**Formation energy and elastic constant C12 of crystals of four elements, calculated values**

Listed in this table are 16 crystals of four elements, together with their formation energy and elastic constant C12. All values were calculated with LDA using SIESTA 5.4.2.

| crystal | formation energy (eV/atom) | C12 (GPa) |
|---|---|---|
| CuTeCN (P6_3mc) | 0.4917 | 34.19 |
| LiAgPbN2 (P-4m2) | 0.3441 | 101.28 |
| SiPbSbAs (R3m) | 0.1770 | 20.46 |
| LiAgSnN2 (P-4m2) | 0.0145 | 94.50 |
| MgHg2AsP (P3m1) | -0.1093 | 79.29 |
| In3CuP2Te2 (P-4m2) | -0.1510 | 35.28 |
| Al2GaSb2As (P3m1) | -0.2176 | 37.47 |
| Al4NiRhMo2 (R-3m) | -0.3034 | 153.50 |
| CdHgSeS (P3m1) | -0.4416 | 57.09 |
| LiAgPtSn (F-43m) | -0.4421 | 123.69 |
| Zn5Hg2TeS6 (R3m) | -0.5875 | 55.43 |
| Zn2AlAgS4 (I-42m) | -0.8581 | 70.30 |
| Ca2MgAsN (P4/mmm) | -1.3280 | 18.63 |
| MgScSe2I (I-4m2) | -1.3777 | 35.39 |
| AlPbS2F (P4/mmm) | -1.6432 | 66.61 |
| CsRb2TaO8 (I-42m) | -1.8774 | 45.07 |

Comparison of the formation energy with the elastic constant C12 reveals no consistent tendency in either direction. These calculations leave open whether every crystal listed can be synthesised. Several of them exist only on paper.